# Computed bulk modulus, Young's modulus, volume per atom and density for crystals of space group Immm

The following table holds 9 crystals of space group Immm together with their bulk modulus, Young's modulus, volume per atom and density, all calculated by me with PET-MAD-S 1.6 in UPET.

| crystal | bulk modulus (GPa) | Young's modulus (GPa) | volume per atom (Å³) | density (g/cm³) |
|---|---|---|---|---|
| Cs3BrCl2 | 13.19 | 16 | 44.653 | 3.406 |
| GaIn2S3 | 46.95 | 68 | 21.184 | 5.168 |
| Sc2GaN3 | 208.09 | 328 | 10.756 | 5.189 |
| AlGa2N3 | 263.34 | 417 | 8.964 | 6.436 |
| Cd2HgF6 | 108.78 | 85 | 13.404 | 7.425 |
| Nb3CN2 | 274.06 | 305 | 11.069 | 7.970 |
| TaV2C3 | 237.52 | 332 | 9.725 | 9.075 |
| La3Au4Sn4 | 71.60 | 78 | 25.153 | 10.079 |
| TiRu3 | 234.16 | 258 | 14.079 | 10.352 |

In this table Cs3BrCl2 has the largest volume per atom, 44.653 Å³, and AlGa2N3 the smallest, 8.964 Å³. Crystals with a larger volume per atom mostly have a lower Young's modulus. The tendency does not hold for La3Au4Sn4 and GaIn2S3: although the volume per atom of La3Au4Sn4 (25.153 Å³) is larger than that of GaIn2S3 (21.184 Å³), the Young's modulus of La3Au4Sn4 (78 GPa) is higher than that of GaIn2S3 (68 GPa). Averaged over the 3 crystals that contain nitrogen, the volume per atom is 10.263 Å³. The remaining crystals average 21.366 Å³.